Below are minimum direct gaps of 13 crystals of two elements. They come from EV93 calculations run in VASP. Before these calculations, the structures had been relaxed with HSE06. No calculation was needed for the mean atomic mass. The formula gives it.

```
crystal	mean atomic mass (u)	minimum direct gap (eV)
ZnTe (R3m)	96.49	1.71
CdSe (wurtzite)	95.69	1.28
AlSb (zinc blende)	74.37	1.87
ZnSe (R3m)	72.18	1.93
RuSi (P2_13)	64.58	0.37
In2O3 (R-3c)	55.53	1.71
ZnS (R3m)	48.72	2.82
Ga4C3 (R-3m)	44.99	1.28
SrO2 (Cmcm)	39.87	3.29
Al2O3 (R-3c)	20.39	6.68
SiC (P3m1)	20.05	3.02
SiO2 (P3_221)	20.03	6.73
Li2O (Pnma)	9.96	6.21
```

Of all entries, SiO2 has the largest minimum direct gap (6.73 eV). RuSi has the smallest (0.37 eV). Sorting by the mean atomic mass roughly sorts the crystals by the minimum direct gap in reverse.

One exception involves ZnSe and Ga4C3. Of the two, ZnSe has the higher mean atomic mass, 72.18 u to 44.99 u. Its minimum direct gap, at 1.93 eV, is larger than the 1.28 eV of Ga4C3. ZnTe and RuSi form one more exception. ZnTe has the higher mean atomic mass of the two, 96.49 u against 64.58 u. Its minimum direct gap is larger all the same, 1.71 eV against 0.37 eV. Each step down the group in ZnS 2.82 eV, ZnSe 1.93 eV, ZnTe 1.71 eV brings a drop in the minimum direct gap.